For 11 crystals that contain copper, the table gives the shear modulus and elastic constant C13 that UPET yields at the PET-OMat-S level.

| crystal | shear modulus (GPa) | C13 (GPa) |
|---|---|---|
| NiCuSn2 (P-6m2) | 31.21 | 66.84 |
| CoCu5Sn6 (P-3m1) | 29.87 | 51.83 |
| Al4CuRh5 (P4/mmm) | 95.86 | 132.69 |
| Cu7Rh (P-6m2) | 26.09 | 62.90 |
| NbAlCu2 (P4/mmm) | 64.26 | 125.62 |
| In2FeCu4Mo (R-3m) | 28.27 | 83.91 |
| Cu3Ru (P4/mmm) | 53.22 | 153.03 |
| ZnCuS2 (P-4m2) | 20.11 | 67.98 |
| Cu2AuBi3 (P-3m1) | 17.16 | 48.71 |
| Co6Cu (P-3m1) | 83.11 | 83.09 |
| BaNiCu2 (R3m) | 21.70 | 21.65 |

The table places Cu3Ru at the top in elastic constant C13, with 153.03 GPa, and BaNiCu2 at the bottom, with 21.65 GPa. Where the shear modulus is higher, the elastic constant C13 is usually higher too. One exception involves CoCu5Sn6 and ZnCuS2. The shear modulus of CoCu5Sn6 is higher (29.87 GPa against 20.11 GPa), but its elastic constant C13 is lower (51.83 GPa against 67.98 GPa). Another exception involves NiCuSn2 and In2FeCu4Mo. Although the shear modulus of NiCuSn2 is higher (31.21 GPa against 28.27 GPa), the elastic constant C13 of NiCuSn2 is lower than that of In2FeCu4Mo (66.84 GPa against 83.91 GPa).